Below are the Drude plasma energy and mean nearest-neighbour distance for 6 crystals that contain tungsten. All values were calculated with PBEsol using GPAW 26.7.0.

| crystal | structure | Drude plasma energy (eV) | mean nearest-neighbour distance (Å) |
|---|---|---|---|
| HfNbWC3 | P3m1 | 4.727 | 2.213 |
| VWSi3Ge | P4mm | 3.314 | 2.549 |
| RuW | Cmmm | 4.889 | 2.619 |
| IrW | Pmma | 6.685 | 2.711 |
| WMo2 | I4/mmm | 8.137 | 2.717 |
| CuW3 | Cu3Au type | 6.548 | 2.746 |

Looking at the mean nearest-neighbour distance column, the largest value belongs to CuW3 (2.746 Å) and the smallest to HfNbWC3 (2.213 Å). A higher Drude plasma energy mostly goes with a larger mean nearest-neighbour distance in this table. HfNbWC3 goes against this tendency. Its Drude plasma energy is higher than that of VWSi3Ge (4.727 eV against 3.314 eV), yet its mean nearest-neighbour distance, 2.213 Å, is smaller than the 2.549 Å of VWSi3Ge.